The table below lists the density of states near the Fermi level, Fermi velocity and lattice parameter a of 13 crystals with the Heusler structure, calculated with LAK in VASP. You can get the mean atomic mass from the formula alone, without any calculation of the crystal.

```
crystal  DOS within 0.2 eV of the Fermi level (states/eV per atom)  mean Fermi velocity (×10⁵ m/s)  a (Å)  mean atomic mass (u)
LiMg2Zn                                                       0.24                          11.594  6.620                 30.23
LiAl2Pd                                                       0.21                          11.295  6.107                 41.83
LiMg2Tl                                                       0.25                           7.526  6.974                 64.98
LiMg2Ga                                                       0.24                           6.820  6.646                 31.32
Ni2CuSn                                                       0.56                           6.125  6.027                 74.91
MnCo2Si                                                       0.30                           5.703  5.655                 50.22
Ti2RuMo                                                       1.01                           4.494  6.305                 73.19
NbAlW2                                                        0.92                           4.311  6.423                121.89
TiZnNi2                                                       0.73                           3.726  5.912                 57.66
TaAlNi2                                                       0.56                           3.671  6.007                 81.33
Ti2AlMo                                                       0.64                           3.323  6.412                 54.67
NbCo2Ag                                                       0.43                           2.738  6.104                 79.66
VAlNi2                                                        0.82                           2.568  5.818                 48.83
```

- The Fermi velocity ranges from 2.568 ×10⁵ m/s for VAlNi2 up to 11.594 ×10⁵ m/s for LiMg2Zn.
- As a rule, the higher the Fermi velocity, the lower the density of states near the Fermi level, though not without exceptions.
- An exception is Ti2RuMo: its Fermi velocity is higher than that of NbCo2Ag (4.494 ×10⁵ m/s against 2.738 ×10⁵ m/s), yet its density of states near the Fermi level is higher (1.01 states/eV per atom against 0.43 states/eV per atom).